We calculate the surface energy and mean nearest-neighbour distance of 8 films with (001) faces with PET-OMAD-S in UPET 0.3.1, and the following table reports the results.

```
crystal       crystal structure    film  surface energy (J/m²)  mean nearest-neighbour distance (Å)
Ru2SiGe(001)               P2_1   9.6 Å                   2.42                               2.3864
SnO2(001)                rutile   8.0 Å                   2.05                               2.0075
Zn2PdPt(001)               Cmcm   6.1 Å                   1.55                               2.5984
YAs(001)              rock salt  11.7 Å                   0.76                               2.8342
CaSi(001)                  Cmcm   9.7 Å                   0.90                               2.7180
PdSn4(001)                 Ccce   9.6 Å                   0.76                               2.6759
GaPd2(001)                 Pnma   3.9 Å                   1.61                               2.4950
Ti3CN2(001)              I4/mmm  12.7 Å                   1.26                               2.0789
```

The surface energy and the mean nearest-neighbour distance largely run against each other: where the surface energy is higher, the mean nearest-neighbour distance is usually smaller. One exception concerns GaPd2(001) and Ti3CN2(001): GaPd2(001) has the higher surface energy, 1.61 J/m² compared with 1.26 J/m², but its mean nearest-neighbour distance, 2.4950 Å, is larger than the 2.0789 Å of Ti3CN2(001).